The table covers 10 crystals of space group R3m. Its columns give the Poisson's ratio, elastic constant C11 and Young's modulus. Every value comes from a calculation with SevenNet-l3i5 in SevenNet 0.13.0.

```
crystal	Poisson's ratio	C11 (GPa)	Young's modulus (GPa)
TiTa3NbC5	0.2663	501.9	411.3
ZrNbSiC	0.2919	285.3	211.4
HfTiCO	0.3074	317.5	209.3
Ti3Co8W	0.3293	300.2	200.0
HfVSiC	0.3342	291.9	198.2
AlBP2	0.2885	152.9	128.2
CoCu2Ag	0.3621	218.2	114.4
BaSrNF	0.2472	85.1	65.5
CdCuO2	0.4330	132.9	41.7
Ga5BiSb4	0.2278	45.7	39.1
```

Crystals with a higher elastic constant C11 mostly have a higher Young's modulus as well. Check Ti3Co8W and ZrNbSiC for yourself. Ti3Co8W has the higher elastic constant C11 (300.2 GPa, against 285.3 GPa for ZrNbSiC), yet its Young's modulus (200.0 GPa) is lower than that of ZrNbSiC (211.4 GPa). For TiTa3NbC5, the Young's modulus is 411.3 GPa. No other crystal here reaches that. At the other end stands Ga5BiSb4, with 39.1 GPa. 3 crystals in the table contain titanium. Their mean Young's modulus is 273.5 GPa. The others average 114.1 GPa.